For 9 films with (11-20) faces, the electron affinity, band gap and net spin moment per atom were computed with r2SCAN in VASP. The table shows them.

| crystal | crystal structure | film | electron affinity (eV) | band gap (eV) | net moment per atom (μB) |
|---|---|---|---|---|---|
| GdInN2(11-20) | R-3m | 3.5 Å | 3.165 | 0.493 | 1.750 |
| MnZnS2(11-20) | P3m1 | 5.8 Å | 3.895 | 1.527 | 1.250 |
| KCrS2(11-20) | R-3m | 7.2 Å | 3.212 | 0.551 | 0.750 |
| NaCrSe2(11-20) | R-3m | 7.3 Å | 4.228 | 0.366 | 0.750 |
| CrCuS2(11-20) | R3m | 6.9 Å | 4.984 | 0.173 | 0.750 |
| CsCrS2(11-20) | R-3m | 5.5 Å | 2.659 | 0.437 | 0.583 |
| NaCrS2(11-20) | R-3m | 5.3 Å | 3.948 | 0.150 | 0.583 |
| MnZn4Se5(11-20) | R3m | 8.2 Å | 3.862 | 1.635 | 0.500 |
| TiSbO3(11-20) | R3m | 5.6 Å | 3.424 | 0.495 | 0.200 |

In this table the electron affinity and the net spin moment per atom show no clear relation. GdInN2(11-20) has the largest net spin moment per atom in the table (1.750 μB). The smallest net spin moment per atom belongs to TiSbO3(11-20) (0.200 μB). MnZnS2(11-20) and NaCrS2(11-20) show that a similar electron affinity need not mean a similar net spin moment per atom: 3.895 eV and 3.948 eV, but 1.250 μB and 0.583 μB.